We calculated the band gap and lattice parameter a of 11 crystals of space group Pc that contain sulfur with PBEsol, using CP2K. The table collects the results. Mean atomic mass comes straight from the formula, not from the calculations. These results say nothing about whether every crystal here can actually be made. Some exist only on paper.

| crystal | band gap (eV) | mean atomic mass (u) | a (Å) |
|---|---|---|---|
| Bi4SeS | 0.0 | 158 | 7.348 |
| Cd2Pb2TeSe2S | 0.3 | 120 | 7.351 |
| Sb4SeS | 0.0 | 100 | 7.009 |
| HfSnS4 | 0.2 | 71 | 6.098 |
| HfVS4 | 0.0 | 60 | 6.043 |
| ZrSnS4 | 0.2 | 56 | 6.077 |
| TiSnS4 | 0.0 | 49 | 6.003 |
| Li2ZnSnS4 | 2.0 | 41 | 6.398 |
| Li2MnSnS4 | 1.0 | 39 | 6.440 |
| Li2Ga2S3O | 2.8 | 33 | 5.846 |
| Li2Ga2SO3 | 2.8 | 29 | 5.404 |

The lattice parameter a ranges from 5.404 Å for Li2Ga2SO3 up to 7.351 Å for Cd2Pb2TeSe2S. Crystals with a larger lattice parameter a mostly have a higher mean atomic mass too. HfVS4 and Li2MnSnS4 are one counterexample. The lattice parameter a of Li2MnSnS4 (6.440 Å) is larger than that of HfVS4 (6.043 Å), but the mean atomic mass of Li2MnSnS4 (39 u) is lower than that of HfVS4 (60 u). The lattice parameter a rises steadily down the group: TiSnS4 6.003 Å, ZrSnS4 6.077 Å, HfSnS4 6.098 Å. Averaged over the 3 crystals that contain selenium, the lattice parameter a is 7.236 Å. Over the remaining ones it is 6.039 Å.